Volume per atom and Poisson's ratio in a set of crystals that contain oxygen

The table lists 10 crystals that contain oxygen with their volume per atom and Poisson's ratio. All values were calculated with r2SCAN in the unnamed plane-wave code.

\begin{tabular}{lrr}
\hline
crystal & volume per atom (Å³) & Poisson's ratio \\
\hline
Li2NbVO6 (R-3) & 9.83 & 0.21 \\
AlRuO3 (cubic perovskite) & 9.86 & 0.27 \\
Hf2SiGeO8 (Cmmm) & 10.53 & 0.28 \\
LuNbGe2O8 (I-4m2) & 11.69 & 0.31 \\
Sc4Ga2Ge3O15 (Cc) & 12.13 & 0.31 \\
MgCdO2 (P3m1) & 14.00 & 0.37 \\
CdO (P6\_3mc) & 16.31 & 0.43 \\
Cd2SO (P4/mmm) & 16.77 & 0.31 \\
SnPb5O8 (P4\_22\_12) & 18.17 & 0.39 \\
Cs2CuAuO2 (C2/m) & 28.16 & 0.36 \\
\hline
\end{tabular}

Here Poisson's ratio and volume per atom mostly rise together. A higher Poisson's ratio usually comes with a larger volume per atom. CdO and Cs2CuAuO2 break the pattern. With 0.43 against 0.36, CdO has the higher Poisson's ratio. Its volume per atom of 16.31 Å³ is smaller than the 28.16 Å³ of Cs2CuAuO2. Likewise, compare MgCdO2 with Cd2SO. With 0.37, MgCdO2 has the higher Poisson's ratio, while Cd2SO has 0.31. Still, the volume per atom of MgCdO2 is smaller: 14.00 Å³, whereas Cd2SO has 16.77 Å³. Take the averages. The 3 crystals that contain cadmium come to 0.37 in Poisson's ratio, and the rest to 0.30. Of all the crystals here, CdO has the highest Poisson's ratio: 0.43. At the other end sits Li2NbVO6, with 0.21.